# Table of surface energy and mean nearest-neighbour distance for films with (110) faces

This table holds calculated surface energy and mean nearest-neighbour distance for 17 films with (110) faces. The method is PET-OMat-S, the program UPET.

| crystal | crystal structure | film | surface energy (J/m²) | mean nearest-neighbour distance (Å) |
|---|---|---|---|---|
| Ni(110) | fcc | 18.4 Å | 2.449 | 2.4423 |
| MnFe2Co(110) | P4/mmm | 7.8 Å | 2.410 | 2.4074 |
| FeB(110) | I4_1/amd | 6.2 Å | 2.114 | 1.9217 |
| MnCr3AlGa(110) | P4mm | 8.2 Å | 1.990 | 2.4104 |
| Al2CoRh(110) | P4/mmm | 8.3 Å | 1.905 | 2.4736 |
| MnCo2Pd(110) | P4mm | 7.8 Å | 1.882 | 2.4557 |
| Si2N2O(110) | Cmc2_1 | 18.9 Å | 1.869 | 1.6688 |
| HfC(110) | zinc blende | 3.5 Å | 1.864 | 2.0667 |
| TaFeSb(110) | half-Heusler | 4.2 Å | 1.766 | 2.3975 |
| HfCoSi(110) | half-Heusler | 4.1 Å | 1.642 | 2.3062 |
| Si3C(110) | Imm2 | 9.7 Å | 1.435 | 1.8854 |
| Ga3Co2Ir(110) | P4/mmm | 4.1 Å | 1.381 | 2.5360 |
| Ge2N2O(110) | Cmc2_1 | 14.8 Å | 1.310 | 1.7953 |
| Nb2VCN2(110) | I4/mmm | 4.3 Å | 1.068 | 2.0985 |
| TiVN2(110) | P4/mmm | 10.3 Å | 0.864 | 2.0426 |
| GaAs(110) | zinc blende | 10.0 Å | 0.546 | 2.4762 |
| ZrTiS2(110) | P4mm | 4.9 Å | 0.446 | 2.4747 |

Of all entries, Ga3Co2Ir(110) has the largest mean nearest-neighbour distance (2.5360 Å) and Si2N2O(110) the smallest (1.6688 Å). In this table, mean nearest-neighbour distance and surface energy show no clear relation. The mean nearest-neighbour distance hardly differs between Ni(110) (2.4423 Å) and GaAs(110) (2.4762 Å), while the surface energy does (2.449 J/m² against 0.546 J/m²).